Using VASP 6.6.1, LAK calculations were carried out for 6 point defects in crystals that contain nitrogen. The table holds their calculated maximum atomic spin moment and gap between filled and empty levels.

```
crystal   crystal structure                      defect  max. spin moment of an atom (μB)  gap between filled and empty levels (eV)
Si3N4                 I-43d  Bi-doped, cell of 28 atoms                             0.161                                     0.492
SrSi6N8                Imm2  Ge-doped, cell of 30 atoms                             0.254                                     0.000
Al3In2N5               R-3m  Ti-doped, cell of 40 atoms                             0.891                                     0.000
SiGeSnN4                 Pm  Ga-doped, cell of 28 atoms                             0.364                                     0.000
BaSi6N8                Imm2   S-doped, cell of 30 atoms                             0.026                                     0.701
Al5GaN6                P31m                      20% Zn                             0.198                                     0.000
```

Of all entries, Ti-doped Al3In2N5 gave the largest maximum atomic spin moment (0.891 μB) and S-doped BaSi6N8 the smallest (0.026 μB). Crystals with a larger maximum atomic spin moment mostly had a smaller gap between filled and empty levels.